The table below lists density of states near the Fermi level and work function for 18 films with (001) faces. All values are calculated, using PBEsol in Quantum ESPRESSO. All crystal structures come from an earlier relaxation with PBE.

```
crystal        crystal structure                     film  DOS within 0.2 eV of the Fermi level (states/eV per atom)  work function (eV)
Fe4Ni(001)                I4/mmm                   21.3 Å                                                      1.004               3.978
AlNi4Si3(001)                  –  11 Å, Al at the surface                                                      0.359               4.042
NiSi(001)                   Pnma                    5.6 Å                                                      0.648               4.405
ZrTi4N5(001)                I4/m                    6.5 Å                                                      0.456               2.871
Cu(001)                      fcc                    5.5 Å                                                      0.331               4.747
Mo(001)                      bcc                    6.3 Å                                                      1.327               3.941
Ta(001)                      bcc                   13.3 Å                                                      0.986               3.879
Mg3Ru2(001)               P4_132                    7.0 Å                                                      0.530               3.881
PdSe2(001)                  Pa-3                    9.4 Å                                                      0.414               4.923
TaB(001)               rock salt                    9.2 Å                                                      0.206               4.894
HfC(001)                       –   9 Å, Hf at the surface                                                      0.156               4.062
Hf2Nb3C5(001)                  –  11 Å, Hf at the surface                                                      0.312               3.393
TiN(001)               rock salt                    4.2 Å                                                      0.552               2.679
Ni4PtSi5(001)                  –  11 Å, Pt at the surface                                                      0.402               4.917
PdSi(001)                   Pnma                   15.4 Å                                                      0.385               4.698
Fe2NiW2(001)                   –    7 Å, W at the surface                                                      1.506               4.986
Fe2NiRu2(001)                  –   7 Å, Ru at the surface                                                      1.659               4.660
FeB(001)                    Cmcm                   10.3 Å                                                      0.761               5.069
```

FeB(001) has the largest work function, at 5.069 eV. TiN(001) has the smallest, at 2.679 eV. In this set, work function and density of states near the Fermi level look unrelated.